### Crystals of the Cu3Au type: calculated lattice parameter a and maximum zone-centre phonon frequency without LO shift

The following table reports the lattice parameter a and maximum zone-centre phonon frequency without LO shift of 10 crystals of the Cu3Au type. All values were computed at the AM05 level with SIESTA 5.4.2.

```
crystal   a (Å)  max. phonon at Γ, no LO shift (cm⁻¹)
ZnAl3    3.9471                                332.17
Fe3Ni    3.4699                                315.79
Fe3Pt    3.6651                                292.53
Cu3Ag    3.7028                                260.34
NaCd3    4.4427                                219.10
ZnPt3    3.8669                                205.53
YSn3     4.6529                                153.40
LaIn3    4.7200                                141.01
LaPb3    4.9204                                115.43
BaPb3    5.0783                                114.03
```

For most of the crystals, a larger lattice parameter a goes together with a lower maximum zone-centre phonon frequency without LO shift. One departure from the trend involves ZnAl3 and Fe3Pt: ZnAl3 has the larger lattice parameter a of the two (3.9471 Å versus 3.6651 Å) but the higher maximum zone-centre phonon frequency without LO shift (332.17 cm⁻¹ versus 292.53 cm⁻¹).